I used VASP with DD-PBE0 to calculate the minimum direct gaps of 10 crystals of three elements, and the table lists the results. The geometry of each crystal comes from a prior relaxation with r2SCAN. The mean atomic mass follows directly from the formula and does not depend on the calculations.

```
crystal   structure  minimum direct gap (eV)  mean atomic mass (u)
HfPbO3     P6_3/mmc                     4.24                 86.74
Al2TeSe4       I4/m                     2.52                 71.06
Ba4ClF7          Pm                     9.75                 59.81
SrWO4        I4_1/a                     7.29                 55.91
HfGeO4         Cmmm                     3.76                 52.52
CaWO4        I4_1/a                     6.71                 47.99
LaAlO3         R-3c                     5.78                 42.78
MgGeN2        I-42d                     4.21                 31.24
TiGeO4         Cmmm                     2.80                 30.75
SiGeO4         Cmmm                     6.10                 27.45
```

No clear trend links the mean atomic masses in the table to the minimum direct gaps. Among these crystals, the minimum direct gap reaches its maximum of 9.75 eV for Ba4ClF7 and its minimum of 2.52 eV for Al2TeSe4.